**Computed elastic constant C44, density, elastic constant C13 and elastic constant C33 for a set of crystals of space group R-3m**

Listed here are 10 crystals of space group R-3m together with their elastic constant C44, density, elastic constant C13 and elastic constant C33, as calculated in UPET at the PET-OMat-S level.

```
crystal     C44 (GPa)  density (g/cm³)  C13 (GPa)  C33 (GPa)
Ni4CuPdSn2       25.1            9.706      92.94     265.30
Nb2Ni3Ag         61.4            9.126     129.15     266.20
FeCo2Ni          40.8            8.751      60.96     266.74
Li2Zn4NiPt       28.7            8.162      49.74     191.61
V7Fe6            58.9            7.267     110.60     212.59
VCr4N5          148.3            6.218     166.26     343.33
YSc2Ga2N5        63.2            5.630      86.02     353.02
As               43.1            5.513      30.85      48.28
CaCoF6           13.7            3.723      52.75     149.03
Li4AsCl           8.5            1.946       3.57      31.68
```

Of the crystals listed, VCr4N5 has the highest elastic constant C13 (166.26 GPa) and Li4AsCl the lowest (3.57 GPa). There is a broad tendency for the elastic constant C33 and the elastic constant C13 to rise together, with some exceptions. FeCo2Ni does not follow this pattern: its elastic constant C33 is higher than that of V7Fe6 (266.74 GPa against 212.59 GPa), yet its elastic constant C13 is lower (60.96 GPa against 110.60 GPa).